For 13 point defects in crystals that contain sulfur, the table lists the change in volume per atom and distance to the site's neighbours as computed with PBEsol. I ran all calculations in VASP 6.6.1.

```
crystal    crystal structure                                              defect  change in volume (%)  mean distance to neighbours (Å)
Ag2S                    Cmcm       25% As, −1% biaxial strain in the (001) plane                  7.19                           2.6707
TiS2                I4_1/amd                          Bi-doped, cell of 24 atoms                  6.63                           2.7006
Mo6SbS8                  R-3                                            12.5% Cl                  2.73                           2.5212
PtS                 P4_2/mmc                          Sb-doped, cell of 32 atoms                  2.36                           2.5980
Mo6SnS8                  R-3                                            12.5% Se                  1.36                           2.4979
Cd2SeS                   R3m  14.3% As, +0.5% biaxial strain in the (0001) plane                  0.34                           2.5761
Zn2TeS                  P3m1                          Bi-doped, cell of 32 atoms                  0.14                           2.6109
Mg6TeSeS4                 P3                                            5.56% Ag                 -0.05                           2.5176
GeSeS                     Cc                                            12.5% Sb                 -0.59                           2.6523
Pb4Se3S                Pm-3m                          In-doped, cell of 32 atoms                 -0.89                           2.9488
CdZnS2                  P3m1                                              25% Au                 -1.75                           2.4140
Mg2SeS                  R-3m                           N-doped, cell of 32 atoms                 -2.78                           2.2519
Pb5Se2S3                R-3m                                              20% Ag                 -7.83                           2.7164
```

In these data, knowing the change in volume per atom of a crystal says little about its distance to the site's neighbours.